Crystals that contain indium: mean nearest-neighbour distance and shear modulus

The mean nearest-neighbour distance and shear modulus given here for 12 crystals that contain indium came from PET-OMAD-S calculations run in UPET. Unlike the other columns, the mean atomic mass came directly from the formula of each crystal. Some of the crystals listed here exist only on paper. The calculations did not establish whether each of them can be made.

\begin{tabular}{lrrrr}
\hline
crystal & structure & mean nearest-neighbour distance (Å) & mean atomic mass (u) & shear modulus (GPa) \\
\hline
Al2In3BN6 & P31m & 1.82 & 41.11 & 77.14 \\
AlGaInN3 & Cc & 1.95 & 42.26 & 85.69 \\
ScGa4InN6 & Cm & 1.97 & 43.56 & 72.31 \\
ScInN2 & P-4m2 & 2.11 & 46.95 & 43.14 \\
YSc2InN4 & I4/mmm & 2.29 & 43.71 & 116.65 \\
HfIn3N4 & Pm-3m & 2.32 & 72.37 & 93.46 \\
ScTaInC & P6\_3mc & 2.40 & 88.18 & 77.83 \\
Al3In3AsP5 & Cm & 2.42 & 54.60 & 33.67 \\
Ga5InSb2As4 & Pm & 2.50 & 83.89 & 29.53 \\
Ga2InBiSb2 & P3m1 & 2.69 & 117.79 & 20.93 \\
GaInAg2Te4 & Fmm2 & 2.70 & 113.84 & 17.66 \\
AlIn4Sb5 & Imm2 & 2.76 & 109.51 & 20.86 \\
\hline
\end{tabular}

YSc2InN4 came out with the highest shear modulus (116.65 GPa), while GaInAg2Te4 had the lowest (17.66 GPa). In most pairs of crystals, the one with the higher shear modulus had the smaller mean nearest-neighbour distance. Not every pair followed it. YSc2InN4 had a higher shear modulus than Al2In3BN6 (116.65 GPa against 77.14 GPa), but a mean nearest-neighbour distance of 2.29 Å, which was larger than the 1.82 Å of Al2In3BN6. Of the crystals in the table, 6 contain nitrogen. Their mean shear modulus was 81.40 GPa, against 33.41 GPa for the others.